Here are 9 crystals of space group R-3m that contain silver with their volume per atom and Young's modulus. The values were calculated with PET-OMat-S, using UPET 0.3.1.

```
crystal	volume per atom (Å³)	Young's modulus (GPa)
Fe2Co4AgSi	11.8	202
Co2Cu2Ag	12.7	135
Al7Ag	16.6	73
Co3Ag3Sn2	16.1	69
La2Ag17	20.4	54
Sc2AlAg5	18.3	53
Li4InAgPb2	19.7	38
AgAu4	17.9	31
Na3Ag3As2	23.9	26
```

Na3Ag3As2 has the largest volume per atom in the table, at 23.9 Å³. The smallest volume per atom belongs to Fe2Co4AgSi, at 11.8 Å³. As a rough guide, the crystals whose Young's modulus is higher are mostly the ones whose volume per atom is smaller. An example that does not fit is La2Ag17, whose Young's modulus of 54 GPa is higher than the 31 GPa of AgAu4, while its volume per atom, at 20.4 Å³, is larger than the 17.9 Å³ of AgAu4. The 3 crystals that contain cobalt have a mean volume per atom of 13.5 Å³, the others one of 19.5 Å³.